The band gaps of 13 crystals of four elements were calculated with ABINIT at the AM05 level and are collected in the table. The geometries used here come from an earlier relaxation with PBEsol. Unlike the other columns, the mean atomic mass comes straight from the formula rather than from the calculations.

| crystal | structure | mean atomic mass (u) | band gap (eV) |
|---|---|---|---|
| ZrHf2SnO8 | I-42m | 57.91 | 3.7 |
| AlGaInP3 | P3m1 | 50.74 | 1.1 |
| Li6AsClO5 | F-43m | 17.85 | 3.8 |
| KLiTa2O6 | R3 | 50.39 | 2.9 |
| Ba2ZrTiO6 | P4mm | 50.97 | 2.4 |
| Li2NbAgO4 | P-6m2 | 34.83 | 0.0 |
| HfTiPb2O6 | R3m | 73.68 | 2.6 |
| BaSrTi2O6 | P4/mmm | 41.67 | 1.8 |
| CsAuI2Cl | I4/mmm | 123.83 | 0.5 |
| KLaTi2O6 | P4/mmm | 36.97 | 1.8 |
| Ba2NbBiO6 | I4/m | 67.25 | 2.2 |
| SrTi2SnO6 | P4/mmm | 39.81 | 1.0 |
| Ca2ZrTiO6 | Fm-3m | 31.52 | 2.5 |

At the top end, Li6AsClO5 reaches a band gap of 3.8 eV, and at the bottom end Li2NbAgO4 has 0.0 eV. The values give no clear sign that mean atomic mass and band gap are connected in this set. Splitting the table, the 3 crystals that contain zirconium give a mean band gap of 2.9 eV, the remainder 1.8 eV. The mean atomic mass hardly separates AlGaInP3 (50.74 u) from KLiTa2O6 (50.39 u), yet their band gaps are 1.1 eV and 2.9 eV.

Band gaps calculated with AM05 are usually smaller than measured ones. Calculations of this kind do not show whether all of these crystals can be made, and some exist only on paper.